Each row of the table is one of 11 films with (100) faces that contain sulfur. The columns give electron affinity, minimum direct gap and ionisation energy, calculated with HSE06@PBE and the program GPAW. All crystal structures had been optimized with r2SCAN before the calculations.

```
crystal         crystal structure    film  electron affinity (eV)  minimum direct gap (eV)  ionisation energy (eV)
Cd3Se2S(100)                I-4m2   6.5 Å                    3.94                      2.3                    6.25
Cd2SeS(100)                Pmn2_1   6.4 Å                    3.94                      2.4                    6.36
Pb7SeS6(100)                 C2/m   8.6 Å                    3.81                      1.2                    4.98
ZnCd2Se2S(100)              I-4m2   6.3 Å                    3.80                      2.4                    6.25
ZrHfS4(100)                 I-4m2   7.6 Å                    4.45                      2.3                    6.33
Zn4TeSe2S(100)              I-42m   8.5 Å                    3.77                      1.3                    4.97
CsCSN(100)                   Pnma  15.9 Å                    1.08                      5.2                    6.24
MgZn4S5(100)                 Imm2   3.8 Å                    2.93                      4.1                    7.06
KAuS(100)                    Cmcm  12.5 Å                    2.16                      3.0                    5.13
Cd5SeS4(100)                 Imm2   6.2 Å                    3.92                      2.5                    6.46
Zn2CdSeS2(100)              I-4m2   5.9 Å                    3.60                      2.8                    6.41
```

Next we compare the minimum direct gap with the electron affinity. Crystals with a larger minimum direct gap mostly have a smaller electron affinity. Cd2SeS(100) and Zn4TeSe2S(100) run against this tendency. Although Cd2SeS(100) has the larger minimum direct gap (2.4 eV, compared with 1.3 eV for Zn4TeSe2S(100)), its electron affinity of 3.94 eV is larger than the 3.77 eV of Zn4TeSe2S(100). Next, compare Cd3Se2S(100) with Pb7SeS6(100). This comparison also goes against the tendency. The minimum direct gap is 2.3 eV for Cd3Se2S(100) and 1.2 eV for Pb7SeS6(100), so the minimum direct gap of Cd3Se2S(100) is larger. The electron affinity is 3.94 eV for Cd3Se2S(100) and 3.81 eV for Pb7SeS6(100). Thus the electron affinity of Cd3Se2S(100) is larger than that of Pb7SeS6(100). Of the crystals in the table, 7 contain selenium. Their average electron affinity is 3.83 eV. For the remaining crystals the average is 2.66 eV.